Below are the mean nearest-neighbour distance and formation energy of 11 crystals that contain tantalum. The values are results of r2SCAN calculations carried out with VASP.

| crystal | structure | mean nearest-neighbour distance (Å) | formation energy (eV/atom) |
|---|---|---|---|
| Ta3SiGe4 | P-43m | 2.4573 | 0.85 |
| TaW | Ama2 | 2.6538 | 0.08 |
| Ta2NbAl9 | C2/m | 2.7076 | -0.41 |
| TaWMo2As2P2 | Pm | 2.4872 | -0.48 |
| ZrTi2TaSi8 | Pmm2 | 2.5170 | -0.49 |
| Ta6AlGeC4 | P-6m2 | 2.2963 | -0.62 |
| Ta3WN2 | Imm2 | 2.1585 | -0.78 |
| Ti2Ta3C5 | C2/m | 2.1865 | -0.92 |
| TaWO4 | Pmmm | 1.9912 | -2.39 |
| TaVO5 | Cmmm | 1.8303 | -2.56 |
| NaLiTaNbO6 | R3 | 1.9649 | -2.87 |

Of all crystals in the table, Ta2NbAl9 has the largest mean nearest-neighbour distance, at 2.7076 Å. TaVO5 has the smallest, at 1.8303 Å. Crystals with a higher formation energy mostly also have a larger mean nearest-neighbour distance. The trend is broken by Ta3SiGe4 and Ta2NbAl9. With 0.85 eV/atom, Ta3SiGe4 has a higher formation energy than Ta2NbAl9 with -0.41 eV/atom, but the mean nearest-neighbour distance of Ta3SiGe4 (2.4573 Å) is smaller than that of Ta2NbAl9 (2.7076 Å).